## Crystals that contain niobium and their density, mean nearest-neighbour distance and formation energy

We calculated the density, mean nearest-neighbour distance and formation energy of 16 crystals that contain niobium with PET-MAD-S 1.6, using UPET, and collected the results in the table. You can get the mean atomic mass from the formula alone, without any calculation of the crystal.

| crystal | mean atomic mass (u) | density (g/cm³) | mean nearest-neighbour distance (Å) | formation energy (eV/atom) |
|---|---|---|---|---|
| TaNb5 (P2/m) | 108 | 9.80 | 2.848 | −0.003 |
| NbMo5 (P2/m) | 95 | 9.85 | 2.720 | −0.029 |
| NbMo (CsCl type) | 94 | 9.30 | 2.797 | −0.098 |
| TaNb2W3C5 (Cm) | 89 | 12.97 | 2.166 | −0.310 |
| Nb3Ga (Cu3Au type) | 87 | 8.47 | 2.891 | −0.233 |
| NbAs2 (C2/m) | 81 | 7.31 | 2.610 | −0.607 |
| TaNbW2Si6Ge2 (Pc) | 80 | 9.25 | 2.630 | −0.269 |
| Y2ScNb (Pmm2) | 79 | 5.04 | 3.146 | 0.247 |
| RbLiNb2Se6 (R32) | 75 | 5.02 | 2.636 | −0.859 |
| TaNbMo2Si4 (Pmmm) | 72 | 7.99 | 2.553 | −0.102 |
| ZrHfNbN3 (P3m1) | 67 | 9.69 | 2.238 | −1.684 |
| NbInSi2 (R3m) | 66 | 5.75 | 2.553 | 0.158 |
| ZrNb5N6 (R32) | 53 | 8.12 | 2.207 | −1.442 |
| ZrNb2N3 (P2/m) | 53 | 7.84 | 2.216 | −1.396 |
| Cs2NbF6 (P-3m1) | 53 | 4.60 | 2.234 | −3.247 |
| Nb2VN3 (C2/m) | 46 | 7.63 | 2.120 | −1.155 |

As a rule, the higher the formation energy, the larger the mean nearest-neighbour distance, though not without exceptions. An exception is NbInSi2: its formation energy is higher than that of Nb3Ga (0.158 eV/atom against −0.233 eV/atom), yet its mean nearest-neighbour distance is smaller (2.553 Å against 2.891 Å). Start with the extremes: the mean nearest-neighbour distance is largest for Y2ScNb, at 3.146 Å, and smallest for Nb2VN3, at 2.120 Å.